# Crystals that contain zinc: density and bulk modulus

Calculation setup: rVV10, code unnamed. The table gives density and bulk modulus for 18 crystals that contain zinc.

```
crystal,density (g/cm³),bulk modulus (GPa)
ZnWO4 (P2/c),7.603,145.49
ZnWO4 (C2/c),6.994,63.66
ZnHg2S3 (P1),6.763,31.61
ZnPb2H6 (P2_1/c),5.902,16.70
Zn2HgS3 (P1),5.759,48.85
HfZnGe2O5 (P3m1),5.688,51.29
ZnCoSe2 (P-4m2),5.404,25.85
Zn5HgS6 (P1),5.117,64.73
Zn2SiGeSe6 (R3),5.072,40.50
ZnMoO4 (C2/c),5.064,59.99
ZnGe2SnO5 (P3m1),5.013,51.03
ZnSiSe3 (R-3),4.885,42.57
ZnI2 (P4_2/nmc),4.867,18.74
ZnGa2SiAs4 (I-42m),4.742,61.64
ZnCdC2N4 (P-3m1),4.350,99.57
ZnCN2 (R-3m),3.973,112.18
ZnSnS2 (Pm),3.969,26.00
MnZnBr2Cl2 (C2/m),3.958,24.69
```

Sorted by density, the bulk modulus values are scattered without a clear pattern. The highest bulk modulus in the table belongs to ZnWO4 (P2/c) (145.49 GPa), the lowest to ZnPb2H6 (16.70 GPa). The density of ZnCN2 (3.973 g/cm³) is close to that of MnZnBr2Cl2 (3.958 g/cm³). Their bulk modulus values, 112.18 GPa and 24.69 GPa, are not. Whether every crystal listed can be made is not something these calculations tell you. Some are known only as calculated structures.